### Calculated Debye temperature, mean nearest-neighbour distance and elastic constant C33 of crystals that contain titanium

I calculated the Debye temperature, mean nearest-neighbour distance and elastic constant C33 of 13 crystals that contain titanium with r2SCAN, using the unnamed code, and collected the results in the table below.

| crystal | elastic Debye temperature (K) | mean nearest-neighbour distance (Å) | C33 (GPa) |
|---|---|---|---|
| Ti3Co4Ag (R-3m) | 369.81 | 2.45 | 285 |
| TiNiO3 (R-3) | 651.80 | 1.90 | 287 |
| HfTi3C4 (P4/mmm) | 768.33 | 2.15 | 527 |
| Ti2TaNbC4 (P4/mmm) | 781.98 | 2.19 | 653 |
| TiWC2 (P4/mmm) | 720.29 | 2.15 | 784 |
| TiNbN2 (P-6m2) | 785.14 | 2.18 | 789 |
| TiWN (P3m1) | 509.82 | 2.09 | 463 |
| HfTi2CN2 (I4/mmm) | 733.45 | 2.12 | 616 |
| TiCo2Si2 (I4/mmm) | 598.47 | 2.32 | 366 |
| TiTaMoP3 (P3m1) | 511.24 | 2.48 | 391 |
| HfTi2C3 (P-3m1) | 724.43 | 2.21 | 495 |
| TiAl2W3C2 (P3m1) | 467.15 | 2.27 | 345 |
| Sr2Ti2O5 (P4/mmm) | 580.52 | 2.12 | 172 |

Most crystals with a higher Debye temperature also come out with a higher elastic constant C33. Compare TiNiO3 with TiWN. With 651.80 K against 509.82 K, TiNiO3 has a higher Debye temperature, yet its elastic constant C33 of 287 GPa is lower than the 463 GPa of TiWN. I see the same kind of exception for HfTi3C4 and TiWC2. With 768.33 K, HfTi3C4 has a higher Debye temperature than TiWC2 with 720.29 K, but its elastic constant C33 of 527 GPa is lower than the 784 GPa of TiWC2. The mean Debye temperature comes to 742.07 K over the 3 crystals that contain hafnium, and to 597.62 K over all others.